The table below lists the surface energy and electron affinity of 15 films that contain bismuth, calculated with PBEsol in GPAW.

<table>
<tr><th>crystal</th><th>crystal structure</th><th>film</th><th>surface energy (J/m²)</th><th>electron affinity (eV)</th></tr>
<tr><td>LaBiSe2O(101)</td><td>P4/nmm</td><td>7.9 Å</td><td>0.6</td><td>4.2</td></tr>
<tr><td>BiS2(001)</td><td>C2/m</td><td>22.0 Å</td><td>0.2</td><td>3.9</td></tr>
<tr><td>K5Sr2Bi3(100)</td><td>I4/mmm</td><td>11.5 Å</td><td>0.3</td><td>2.6</td></tr>
<tr><td>Li3Bi(0001)</td><td>P6_3/mmc</td><td>8.5 Å</td><td>0.4</td><td>2.1</td></tr>
<tr><td>BaAgBi(11-20)</td><td>P6_3/mmc</td><td>9.8 Å</td><td>0.7</td><td>3.2</td></tr>
<tr><td>AgBiO2(010)</td><td>C2/m</td><td>3.5 Å</td><td>0.2</td><td>3.0</td></tr>
<tr><td>Y2PdPtBi2(11-20)</td><td>R3m</td><td>4.7 Å</td><td>1.1</td><td>3.4</td></tr>
<tr><td>InBiTe2(11-20)</td><td>R-3m</td><td>9.0 Å</td><td>0.4</td><td>4.0</td></tr>
<tr><td>SrMg2Bi2(11-20)</td><td>P-3m1</td><td>9.6 Å</td><td>0.6</td><td>3.4</td></tr>
<tr><td>In2BiP(11-20)</td><td>R3m</td><td>6.6 Å</td><td>0.4</td><td>4.5</td></tr>
<tr><td>BiSb3(11-20)</td><td>R3m</td><td>6.6 Å</td><td>0.5</td><td>4.4</td></tr>
<tr><td>Bi2Se3(010)</td><td>Pnma</td><td>8.2 Å</td><td>0.3</td><td>4.3</td></tr>
<tr><td>BiP(11-20)</td><td>R3m</td><td>12.2 Å</td><td>0.5</td><td>4.4</td></tr>
<tr><td>GaInBiAs(11-20)</td><td>R3m</td><td>6.6 Å</td><td>0.5</td><td>4.5</td></tr>
<tr><td>BiSb(11-20)</td><td>R3m</td><td>13.3 Å</td><td>0.4</td><td>4.3</td></tr>
</table>

The values in the table reveal no clear connection between electron affinity and surface energy. A mean electron affinity of 4.3 eV is found for the 3 crystals that contain indium, compared with 3.6 eV for the rest.